The table below lists the density of states near the Fermi level and volume per atom of 15 crystals of two elements, all calculated with LDA in SIESTA. Volumes from LDA usually come out slightly smaller than measured ones, so its densities run slightly too high.

| crystal | structure | DOS within 0.2 eV of the Fermi level (states/eV per atom) | volume per atom (Å³) |
|---|---|---|---|
| CuIr | P4/mmm | 1.458 | 12.59 |
| Ti3W5 | Im-3m | 1.211 | 15.18 |
| Co2Ni | P4/nmm | 1.115 | 10.02 |
| Ti3Au | Pm-3n | 0.913 | 15.56 |
| NbCu | WC type | 0.758 | 14.41 |
| ZnSe2 | CdI2 type | 0.665 | 19.69 |
| WS3 | ReO3 type | 0.616 | 24.53 |
| TlBi | R-3m | 0.573 | 29.21 |
| MoB2 | P6/mmm | 0.476 | 8.53 |
| AlSb | NiAs type | 0.392 | 22.90 |
| Rh2P | antifluorite | 0.309 | 13.65 |
| Ir2P | antifluorite | 0.308 | 13.97 |
| AlAg3 | Pmmn | 0.304 | 15.77 |
| Cd2Pt | antifluorite | 0.299 | 20.46 |
| OsSi | CsCl type | 0.140 | 12.54 |

Knowing the volume per atom of a crystal here says little about its density of states near the Fermi level. CuIr tops the list for density of states near the Fermi level with 1.458 states/eV per atom, while OsSi comes last with 0.140 states/eV per atom. In volume per atom, CuIr and OsSi hardly differ (12.59 Å³ and 12.54 Å³), yet the density of states near the Fermi level of CuIr is 1.458 states/eV per atom while that of OsSi is 0.140 states/eV per atom.